For 7 antimony-doped crystals, the substitution energy, change in volume per atom and distance to the site's neighbours were calculated with PET-OMat-S using UPET and are given below.

\begin{tabular}{lrrrrr}
\hline
crystal & crystal structure & defect & substitution energy (eV) & change in volume (\%) & mean distance to neighbours (Å) \\
\hline
Rb5CuSe3 & P-62m & Sb-doped, cell of 27 atoms & 2.16 & 2.674 & 2.568 \\
Al2Ga5As6P & R3m & Sb-doped, cell of 42 atoms & 0.61 & 1.158 & 2.620 \\
Cd5Te4S & R3m & Sb-doped, cell of 30 atoms & 1.84 & 1.667 & 3.003 \\
SiC & zinc blende & Sb-doped, cell of 32 atoms & 3.35 & 2.631 & 2.089 \\
HfSiO4 & I4\_1/amd & Sb-doped, cell of 48 atoms & 7.13 & 2.349 & 1.879 \\
MgZn2O3 & P3m1 & Sb-doped, cell of 36 atoms & 5.49 & 3.410 & 2.184 \\
MgCN2 & R-3m & Sb-doped, cell of 64 atoms & 4.58 & 2.042 & 2.385 \\
\hline
\end{tabular}

The largest distance to the site's neighbours in the table is found for Sb-doped Cd5Te4S (3.003 Å), the smallest for Sb-doped HfSiO4 (1.879 Å). Crystals with a higher substitution energy tend to have a smaller distance to the site's neighbours. One departure is seen for Sb-doped Cd5Te4S, whose substitution energy of 1.84 eV is higher than the 0.61 eV of Sb-doped Al2Ga5As6P, while its distance to the site's neighbours of 3.003 Å is larger than the 2.620 Å of Sb-doped Al2Ga5As6P.